Calculated density, volume per atom and formation energy of crystals of space group Cm

For 13 crystals of space group Cm, the density, volume per atom and formation energy were calculated with BEEF-vdW in VASP 6.6.1. The values are given below.

| crystal | density (g/cm³) | volume per atom (Å³) | formation energy (eV/atom) |
|---|---|---|---|
| TiW2CN2 | 12.36 | 10.20 | -0.676 |
| NiPd7B4 | 9.19 | 12.76 | -0.185 |
| Ni5Pd3B4 | 8.35 | 10.87 | -0.133 |
| VMoSiGe3 | 7.42 | 14.65 | -0.150 |
| Zr4Si3Ge5 | 6.29 | 17.86 | -0.562 |
| V2Mo2Si7Ge | 5.82 | 13.40 | -0.380 |
| TaNbGa2O8 | 5.79 | 12.93 | -2.419 |
| Cu2HgSnTeSeS2 | 5.77 | 25.79 | -0.225 |
| Cu4GeSnTe6 | 5.69 | 29.46 | -0.116 |
| Cu4SiGeTe6 | 5.55 | 27.95 | -0.081 |
| Cu2HgSiTeSeS2 | 5.53 | 23.52 | -0.262 |
| K2TaNbO6 | 5.52 | 13.47 | -2.653 |
| ZnAg2SnSe3S | 5.14 | 26.98 | -0.368 |

The volume per atom and the density tend to move in opposite directions. An exception is Cu2HgSnTeSeS2: its volume per atom is larger than that of K2TaNbO6 (25.79 Å³ against 13.47 Å³), yet its density is higher (5.77 g/cm³ against 5.52 g/cm³). Cu2HgSnTeSeS2 is denser than K2TaNbO6 even though each atom occupies more volume. The reason is the heavier atoms of Cu2HgSnTeSeS2, with a mean mass of 89.64 u, compared with 44.80 u for K2TaNbO6. Density is mean atomic mass over volume per atom. A further exception is found for VMoSiGe3 and TaNbGa2O8: VMoSiGe3 has the larger volume per atom (14.65 Å³ against 12.93 Å³), yet its density is higher than that of TaNbGa2O8 (7.42 g/cm³ against 5.79 g/cm³). Although the volume per atom of VMoSiGe3 is larger than that of TaNbGa2O8, its density is higher. The mean atomic mass is 65.48 u for VMoSiGe3 and 45.11 u for TaNbGa2O8, and since density is mean atomic mass over volume per atom, the heavier atoms explain the result. A mean volume per atom of 26.68 Å³ is found for the 4 crystals that contain copper, against 14.79 Å³ for the rest.

Whether each of these crystals can actually be made is not established by such calculations, and some are known only on paper.